The table below lists the density, elastic constant C11 and minimum optical phonon frequency of 15 crystals of four elements. All values were calculated with MACE-MPA-0 in MACE 0.3.16.

<table>
<tr><th>crystal</th><th>density (g/cm³)</th><th>C11 (GPa)</th><th>min. optical phonon at Γ (cm⁻¹)</th></tr>
<tr><td>Y2SbTe2S (P-3m1)</td><td>5.9</td><td>64</td><td>-27</td></tr>
<tr><td>Mg4TeSe2S (P3m1)</td><td>3.1</td><td>69</td><td>23</td></tr>
<tr><td>InCu3Au3Sn5 (P3m1)</td><td>9.6</td><td>88</td><td>29</td></tr>
<tr><td>Fe2CuAuSb2 (P-4m2)</td><td>10.0</td><td>88</td><td>61</td></tr>
<tr><td>SmGa2FeNi (I-4m2)</td><td>7.7</td><td>111</td><td>60</td></tr>
<tr><td>Li2FeIrO4 (R-3m)</td><td>6.8</td><td>143</td><td>-34</td></tr>
<tr><td>TaAlNiAg (F-43m)</td><td>10.2</td><td>158</td><td>97</td></tr>
<tr><td>Hf4W2BN (P-3m1)</td><td>14.3</td><td>165</td><td>26</td></tr>
<tr><td>InFeNiO4 (R3m)</td><td>5.6</td><td>193</td><td>93</td></tr>
<tr><td>SrHfFe2O6 (R3)</td><td>6.4</td><td>252</td><td>103</td></tr>
<tr><td>Li2NbSbO6 (R-3)</td><td>4.9</td><td>253</td><td>140</td></tr>
<tr><td>Co5Ni2Si2Ge2 (P3m1)</td><td>7.8</td><td>300</td><td>77</td></tr>
<tr><td>Zn2Al3GaO8 (R-3m)</td><td>4.8</td><td>326</td><td>166</td></tr>
<tr><td>ZrMoCN (R3m)</td><td>7.8</td><td>362</td><td>87</td></tr>
<tr><td>TiNbW3N5 (P3m1)</td><td>12.6</td><td>681</td><td>70</td></tr>
</table>

Of all crystals in the table, TiNbW3N5 has the highest elastic constant C11, at 681 GPa. The lowest elastic constant C11 belongs to Y2SbTe2S, at 64 GPa. As a rule, a higher minimum optical phonon frequency goes with a higher elastic constant C11, though the rule need not hold for every pair. One exception is SrHfFe2O6. Its minimum optical phonon frequency of 103 cm⁻¹ exceeds the 70 cm⁻¹ of TiNbW3N5, but its elastic constant C11 (252 GPa) is lower than that of TiNbW3N5 (681 GPa). A mean elastic constant C11 of 403 GPa holds for the 3 crystals that contain nitrogen. The rest have a mean of 170 GPa. The table lists imaginary phonon frequencies as negative numbers. Where such a number appears, the structure is not stable in the form considered.